# Calculated mean nearest-neighbour distance and density of crystals that contain carbon

The mean nearest-neighbour distance and density of 13 crystals that contain carbon in this table come from SCAN+rVV10 calculations in VASP.

```
crystal             mean nearest-neighbour distance (Å)  density (g/cm³)
Hf5NbC3 (P31m)                                     2.23            12.08
Zr2Hf2C3N (R-3m)                                   2.28             9.86
MoC (P6_3/mmc)                                     2.19             8.66
HgCN2 (R-3m)                                       1.53             7.16
InSiCN (P3m1)                                      1.89             5.61
GeSiC2 (P3m1)                                      1.91             4.68
Te2C (Cmce)                                        1.92             4.48
Te2C (Pbcn)                                        1.91             4.37
Y2CN2O2 (P-3m1)                                    1.79             4.30
AlSiCN (P3m1)                                      1.84             3.26
SiC (P6_3mc)                                       1.88             3.24
Al6C3N2 (R-3m)                                     1.89             3.07
As2H2C9S2Cl2 (P-1)                                 1.45             2.45
```

A larger mean nearest-neighbour distance is mostly found in crystals whose density is higher. HgCN2 does not fit this trend. Its density is higher than that of Al6C3N2 (7.16 g/cm³ against 3.07 g/cm³), yet its mean nearest-neighbour distance is smaller (1.53 Å against 1.89 Å).